**A table of band gap and formation energy for crystals that contain potassium**

Below are calculated values of the band gap and formation energy for 9 crystals that contain potassium, obtained with LDA in Quantum ESPRESSO 7.5. Unlike the other columns, the mean atomic mass comes straight from the chemical formula and was not calculated.

```
crystal,band gap (eV),mean atomic mass (u),formation energy (eV/atom)
K3P (P6_3/mmc),0.27,37.07,-0.29
K2SnAs2S6 (P-3),1.23,49.01,-0.71
K2SnBi2S6 (P-31m),0.99,73.38,-0.77
K3NaS2 (Fd-3m),1.68,34.07,-0.98
K3La2YTe6 (C2/m),1.25,104.13,-1.45
K2ICl (C2/m),3.79,60.14,-1.92
RbKCl2 (P4/mmm),4.91,48.87,-2.12
K2NbSbO6 (Fm-3m),2.58,38.89,-2.41
K2WGeF12 (Cmmm),1.81,35.17,-2.93
```

Of all the crystals listed, K3P has the highest formation energy (-0.29 eV/atom) and K2WGeF12 the lowest (-2.93 eV/atom). The band gap tends to run against the formation energy, being smaller for most crystals whose formation energy is higher. A counterexample is K2ICl, whose formation energy (-1.92 eV/atom) is higher than that of K2WGeF12 (-2.93 eV/atom) but whose band gap (3.79 eV) is larger than the value for K2WGeF12 (1.81 eV). The mean formation energy is -0.82 eV/atom among the 3 crystals that contain sulfur and -1.85 eV/atom among those that do not. As is usual for LDA, the calculated band gaps are likely smaller than measured ones.